Each row is one of 8 point defects in crystals that contain tellurium. The columns give the maximum shift of a host atom and defect formation energy. These are calculated values, obtained with SevenNet-l3i5+D3(BJ) in SevenNet 0.13.0.

| crystal | crystal structure | defect | max. shift of a host atom (Å) | defect formation energy (eV) |
|---|---|---|---|---|
| Sb4Te3Se3 | Pm | Te-on-Se antisite (site 1 of 6), cell of 40 atoms | 0.111 | 0.3 |
| Mo2TeS3 | P3m1 | S interstitial, cell of 25 atoms | 1.563 | 0.7 |
| Bi3Sb3Te4Se2 | P3m1 | Sb vacancy (site 1 of 3), cell of 35 atoms | 0.216 | 0.9 |
| Cd5Te4S | R3m | Cu interstitial, cell of 31 atoms | 0.172 | 1.0 |
| BiSbTe2 | P3m1 | Bi vacancy (site 1 of 3), cell of 35 atoms | 0.159 | 1.2 |
| Cd2TeSe | P-4m2 | Te interstitial, cell of 33 atoms | 1.503 | 1.2 |
| MgZnTe2 | Pmn2_1 | Mg vacancy, cell of 31 atoms | 0.381 | 2.5 |
| WMoTeSe3 | P3m1 | Mo vacancy (next to 3 Se and 3 Te), cell of 35 atoms | 0.107 | 2.6 |

- The maximum shift of a host atom does not follow the defect formation energy in any clear way in these data.
- Among these crystals, the defect formation energy of the Mo vacancy in WMoTeSe3 is highest, at 2.6 eV. The defect formation energy of the Te-on-Se antisite in Sb4Te3Se3 is lowest, at 0.3 eV.
- Of the crystals listed, 3 contain antimony. On average their defect formation energy is 0.8 eV. The other crystals average 1.6 eV.

The defects listed have no charge. Their energies use the pure elements as the source and sink of atoms.